For 11 single layers, the band gap and energy above the bulk were calculated with PBE+D3(BJ) in GPAW 26.7.0. The values are given below.

| crystal | band gap (eV) | energy above the bulk (J/m²) |
|---|---|---|
| CdBr2 | 3.294 | 0.20 |
| TiNiCl6 | 1.349 | 0.21 |
| HfSnTeSe3 | 0.000 | 0.37 |
| Hf2SeS3 | 0.834 | 0.39 |
| Zr2TiSe3S3 | 0.255 | 0.46 |
| GaAuS2 | 0.000 | 0.46 |
| Nb2SnS6 | 0.000 | 0.52 |
| ZrVTe2Se2 | 0.000 | 0.56 |
| TiMoS4 | 0.000 | 0.57 |
| W3MoTe7S | 0.000 | 0.57 |
| InP | 0.000 | 0.83 |

The highest energy above the bulk in the table is found for InP (0.83 J/m²), the lowest for CdBr2 (0.20 J/m²). Crystals with a larger band gap mostly have a lower energy above the bulk. Zr2TiSe3S3 and HfSnTeSe3 run against this. Zr2TiSe3S3 has the larger band gap (0.255 eV against 0.000 eV), but its energy above the bulk, 0.46 J/m², is higher than the 0.37 J/m² of HfSnTeSe3.